The table lists the elastic constant C11 and entropy at 298 K of 17 crystals with the rock-salt structure, calculated with PBE in VASP.

| crystal | C11 (GPa) | entropy at 298 K (J/(K·mol of atoms)) |
|---|---|---|
| MgO | 275.08 | 14.3 |
| ScN | 389.43 | 15.6 |
| NbC | 662.25 | 18.4 |
| LiF | 114.68 | 18.6 |
| HfC | 513.87 | 20.2 |
| CaO | 202.93 | 20.9 |
| TaC | 720.15 | 21.6 |
| HfN | 590.45 | 23.1 |
| HfB | 396.96 | 24.0 |
| CaS | 125.22 | 28.7 |
| LiCl | 52.64 | 30.8 |
| SrS | 108.09 | 34.9 |
| BaS | 90.93 | 40.5 |
| CaTe | 83.69 | 41.5 |
| SrSe | 93.72 | 41.7 |
| SnAs | 141.04 | 44.2 |
| BaSe | 80.49 | 46.8 |

Of the crystals in the table, TaC has the highest elastic constant C11 (720.15 GPa) and LiCl the lowest elastic constant C11 (52.64 GPa). The entropy at 298 K mostly decreases as the elastic constant C11 increases. Compared with MgO, TaC has a higher elastic constant C11 (720.15 GPa against 275.08 GPa) but a higher entropy at 298 K (21.6 J/(K·mol of atoms) against 14.3 J/(K·mol of atoms)), contrary to the trend. A second exception is found for HfB and LiF. HfB has the higher elastic constant C11 of the two (396.96 GPa against 114.68 GPa), yet its entropy at 298 K is higher than that of LiF (24.0 J/(K·mol of atoms) against 18.6 J/(K·mol of atoms)). In the series CaS 125.22 GPa, SrS 108.09 GPa, BaS 90.93 GPa, the elastic constant C11 falls at each step down the group.